Results for films that contain nitrogen: mean nearest-neighbour distance and surface energy

Each row below is one of 11 films that contain nitrogen, with its mean nearest-neighbour distance and surface energy as calculated by the unnamed code using PBE.

```
crystal	crystal structure	film	mean nearest-neighbour distance (Å)	surface energy (J/m²)
AlGa4InN6(010)	Cm	4.9 Å	1.893	1.625
Hf2TiCN2(010)	Imm2	6.8 Å	2.177	1.454
Y2Sc3AlN6(010)	C2/m	9.7 Å	2.099	2.078
WMoN2(100)	Imm2	4.3 Å	2.090	1.946
Sc3InN4(110)	P4/mmm	4.6 Å	2.158	0.992
HfTi3CN3(11-20)	R3m	4.6 Å	2.069	2.950
ZrHfCN(100)	Pmn2_1	6.4 Å	2.139	2.649
Nb2V2CN3(010)	Cm	7.6 Å	1.981	2.241
ZrTa2N3(10-10)	P-62m	18.3 Å	2.114	2.788
ScInN2(11-20)	R-3m	8.2 Å	2.196	2.000
HfMoN2(11-20)	P-6m2	3.6 Å	2.044	1.402
```

Knowing the mean nearest-neighbour distance of a crystal here tells you little about its surface energy.